Calculated Young's modulus and bulk modulus for crystals of space group Pm that contain oxygen

Here are calculated values for 12 crystals of space group Pm that contain oxygen, covering Young's modulus and bulk modulus, obtained with SevenNet-l3i5 using SevenNet.

| crystal | Young's modulus (GPa) | bulk modulus (GPa) |
|---|---|---|
| BaMgSeO | 28 | 36.8 |
| BaZnSeO | 31 | 43.0 |
| MgHg3O4 | 46 | 90.0 |
| HfTiV2O8 | 64 | 99.2 |
| La2YAlO6 | 74 | 77.8 |
| Zr2Hf2H7O | 74 | 175.1 |
| Na2TaNbO6 | 95 | 150.6 |
| Cd3CuSn2O8 | 98 | 116.2 |
| Li4Ta3NbGe4O20 | 121 | 98.7 |
| SrZrHfPbO6 | 151 | 131.1 |
| SrZrSnPbO6 | 157 | 126.1 |
| TiTaNb2O8 | 192 | 188.9 |

- The Young's modulus spans from 28 GPa for BaMgSeO up to 192 GPa for TiTaNb2O8.
- On the whole, a higher Young's modulus goes along with a higher bulk modulus in this set.
- One pair that goes against the trend is Li4Ta3NbGe4O20 and Zr2Hf2H7O. The Young's modulus is 121 GPa for Li4Ta3NbGe4O20 and 74 GPa for Zr2Hf2H7O, while the bulk modulus is 98.7 GPa and 175.1 GPa, so the bulk modulus of Li4Ta3NbGe4O20 is lower despite its higher Young's modulus.
- Averaged over the 3 entries that contain niobium, the Young's modulus is 136 GPa, while the remaining crystals average 80 GPa.

Whether all of these crystals can actually be made is not something these calculations can answer, and some have so far existed only on paper.